A table of Young's modulus, maximum zone-centre phonon frequency without LO shift and longitudinal speed of sound for crystals that contain tantalum

Using PET-MAD-S 1.6+D3(BJ) in UPET 0.3.1, we obtained the Young's modulus, maximum zone-centre phonon frequency without LO shift and longitudinal speed of sound of 9 crystals that contain tantalum. The table shows them.

\begin{tabular}{lrrrr}
\hline
crystal & structure & Young's modulus (GPa) & max. phonon at Γ, no LO shift (cm⁻¹) & longitudinal speed of sound (km/s) \\
\hline
TaNbBi2 & Imm2 & 172.61 & 237.57 & 4.11 \\
TaNbSb2 & Imm2 & 145.49 & 246.74 & 4.39 \\
TaRuBi & half-Heusler & 154.52 & 221.47 & 4.42 \\
TaRuAs & half-Heusler & 190.82 & 253.33 & 5.06 \\
TaRuP & half-Heusler & 215.42 & 305.95 & 5.64 \\
TaNbP2 & Imm2 & 254.13 & 373.07 & 5.87 \\
Ta2Nb4AsP5 & Imm2 & 253.24 & 370.14 & 6.03 \\
TaSbO5 & Pm & 182.42 & 894.00 & 6.56 \\
TaNbN2 & Imm2 & 551.12 & 638.73 & 7.21 \\
\hline
\end{tabular}

The longitudinal speed of sound largely follows the maximum zone-centre phonon frequency without LO shift. Crystals with a higher maximum zone-centre phonon frequency without LO shift mostly show a higher longitudinal speed of sound. Compare TaNbBi2 with TaRuBi. The maximum zone-centre phonon frequency without LO shift of TaNbBi2 is higher, at 237.57 cm⁻¹ against 221.47 cm⁻¹. But its longitudinal speed of sound is lower, at 4.11 km/s against 4.42 km/s. For longitudinal speed of sound, TaNbN2 stands at the top with 7.21 km/s. TaNbBi2 stands at the bottom with 4.11 km/s.